## Elastic constant C12 and elastic constant C11 across elemental crystals

Below are elastic constant C12 and elastic constant C11 of 15 elemental crystals, calculated with PET-OMat-S using UPET 0.3.1.

<table>
<tr><th>crystal</th><th>structure</th><th>C12 (GPa)</th><th>C11 (GPa)</th></tr>
<tr><td>Na</td><td>bcc</td><td>7.4</td><td>9</td></tr>
<tr><td>In</td><td>fcc</td><td>38.4</td><td>27</td></tr>
<tr><td>La</td><td>fcc</td><td>16.8</td><td>30</td></tr>
<tr><td>Tl</td><td>bcc</td><td>23.1</td><td>33</td></tr>
<tr><td>Ga</td><td>I4/mmm</td><td>56.4</td><td>46</td></tr>
<tr><td>Sn</td><td>diamond</td><td>26.4</td><td>49</td></tr>
<tr><td>Si</td><td>fcc</td><td>93.3</td><td>53</td></tr>
<tr><td>Bi</td><td>R-3m</td><td>21.1</td><td>54</td></tr>
<tr><td>Ge</td><td>diamond</td><td>35.4</td><td>96</td></tr>
<tr><td>Ag</td><td>hcp</td><td>74.2</td><td>119</td></tr>
<tr><td>Si</td><td>diamond</td><td>56.3</td><td>147</td></tr>
<tr><td>Cu</td><td>hcp</td><td>123.3</td><td>212</td></tr>
<tr><td>Pt</td><td>hcp</td><td>237.8</td><td>285</td></tr>
<tr><td>Ir</td><td>hcp</td><td>223.7</td><td>562</td></tr>
<tr><td>C</td><td>diamond</td><td>136.3</td><td>1000</td></tr>
</table>

The elastic constant C12 and the elastic constant C11 tend to move together: higher elastic constant C12, higher elastic constant C11. In breaks the pattern relative to Bi, with a higher elastic constant C12 (38.4 GPa vs 21.1 GPa) but a lower elastic constant C11 (27 GPa vs 54 GPa). Ga is likewise an exception. Compared with Ge, it has the higher elastic constant C12 (56.4 GPa against 35.4 GPa), while its elastic constant C11 (46 GPa) is lower than that of Ge (96 GPa). The highest elastic constant C11 belongs to C (1000 GPa) and the lowest to Na (9 GPa).